### Formation energy and basal-plane lattice thermal conductivity at 300 K for a set of crystals that contain germanium

Calculations with PBEsol in VASP gave the formation energy and basal-plane lattice thermal conductivity at 300 K of 16 crystals that contain germanium, which are collected in this table.

| crystal | structure | formation energy (eV/atom) | basal-plane lattice thermal conductivity at 300 K (W/(m K)) |
|---|---|---|---|
| Cu2HgGeTe4 | I-42m | -0.087 | 3.3 |
| GeSe | R3m | -0.246 | 4.1 |
| LiGeBSe4 | I-4 | -0.429 | 4.4 |
| CaLi2GeO4 | I-42m | -2.351 | 8.0 |
| Si7Ge | R3 | 0.125 | 8.6 |
| ZnCu2GeTe4 | I-42m | -0.141 | 10.3 |
| CuGeAsTe | R3m | -0.006 | 10.8 |
| CuGeAsSe | R3m | -0.135 | 14.5 |
| ZnGeAs2 | I-42d | -0.126 | 17.2 |
| LiGeBO4 | I-4 | -2.200 | 19.7 |
| Si3Ge4Sn | R3m | 0.061 | 32.1 |
| Si4GeSn | I-4m2 | 0.085 | 36.1 |
| Ge2SiN4 | R3m | -0.452 | 43.2 |
| Si2Ge | I4_1/amd | 0.014 | 64.7 |
| Si2Ge | I-4m2 | 0.024 | 70.1 |
| MgGa2GeN4 | I-4 | -0.636 | 75.4 |

The formation energies did not follow the basal-plane lattice thermal conductivities at 300 K in any clear way.